Summary of volume per atom, maximum zone-centre phonon frequency without LO shift and density for crystals of space group P-6

For 14 crystals of space group P-6, the volume per atom, maximum zone-centre phonon frequency without LO shift and density were calculated with PET-OMat-S, using UPET, and are summarised in the table. Unlike the other values, the mean atomic mass was not calculated but taken from the formula.

\begin{tabular}{lrrrr}
\hline
crystal & volume per atom (Å³) & mean atomic mass (u) & max. phonon at Γ, no LO shift (cm⁻¹) & density (g/cm³) \\
\hline
Sc3V3N8 & 14.749 & 28.6 & 940.5 & 3.21 \\
CaMgGeSe3 & 26.278 & 62.3 & 203.7 & 3.94 \\
Ba3Sr3Zn2N6 & 21.355 & 63.5 & 444.4 & 4.94 \\
Ca2Hg2CS & 21.295 & 87.6 & 327.5 & 6.83 \\
Ca2Hg2SeC & 22.375 & 95.4 & 302.0 & 7.08 \\
SrHfZn6Ge3 & 18.458 & 79.7 & 211.2 & 7.17 \\
Sr3Hg3As2P & 26.598 & 116.2 & 157.6 & 7.25 \\
TaNbP2 & 18.215 & 84.0 & 399.9 & 7.65 \\
Zr5HfO6 & 12.826 & 60.9 & 545.2 & 7.88 \\
ZrWO2 & 12.709 & 76.8 & 497.2 & 10.03 \\
TaCrN2 & 10.287 & 65.2 & 692.1 & 10.53 \\
AlPd6BBi & 15.354 & 98.4 & 388.6 & 10.64 \\
Hf3Co3SiGe2 & 14.975 & 98.4 & 400.3 & 10.91 \\
Ta2CrN3 & 10.688 & 76.0 & 653.1 & 11.81 \\
\hline
\end{tabular}

Values of the maximum zone-centre phonon frequency without LO shift range from 157.6 cm⁻¹ for Sr3Hg3As2P to 940.5 cm⁻¹ for Sc3V3N8. On the whole, the maximum zone-centre phonon frequency without LO shift is lower where the volume per atom is larger, although the tendency is not strict. One departure from this is found for Ba3Sr3Zn2N6 compared with AlPd6BBi. The volume per atom is larger for Ba3Sr3Zn2N6 (21.355 Å³ against 15.354 Å³), but the maximum zone-centre phonon frequency without LO shift is higher (444.4 cm⁻¹ against 388.6 cm⁻¹). A similar volume per atom does not imply a similar maximum zone-centre phonon frequency without LO shift: Sc3V3N8 and Hf3Co3SiGe2, with 14.749 Å³ and 14.975 Å³, have a maximum zone-centre phonon frequency without LO shift of 940.5 cm⁻¹ and 400.3 cm⁻¹, respectively. Averaged over the 4 crystals that contain nitrogen, the maximum zone-centre phonon frequency without LO shift is 682.5 cm⁻¹. For the remaining crystals the average is 343.3 cm⁻¹.